**Table of elastic constant C44 and lattice parameter a for crystals with the rock-salt structure**

This table holds elastic constant C44 and lattice parameter a for 11 crystals with the rock-salt structure. The values come from SevenNet-l3i5 calculations run in SevenNet.

| crystal | C44 (GPa) | a (Å) |
|---|---|---|
| PbSe | 13 | 6.220 |
| InSb | 8 | 6.143 |
| LaSe | 12 | 6.104 |
| YSe | 7 | 5.785 |
| InAs | 16 | 5.758 |
| InS | 12 | 5.650 |
| InP | 21 | 5.541 |
| InC | 48 | 4.842 |
| InN | 92 | 4.711 |
| HfN | 91 | 4.537 |
| TiN | 126 | 4.251 |

The highest elastic constant C44 in the table belongs to TiN, at 126 GPa. At the other end is YSe, with 7 GPa. There is a tendency for the lattice parameter a to be smaller in crystals whose elastic constant C44 is higher. The tendency does not hold for PbSe and YSe. The elastic constant C44 of PbSe is higher, at 13 GPa against 7 GPa, but its lattice parameter a is larger: 6.220 Å against 5.785 Å. Of the crystals in the table, 3 contain nitrogen. Their mean elastic constant C44 is 103 GPa, and that of the others is 17 GPa.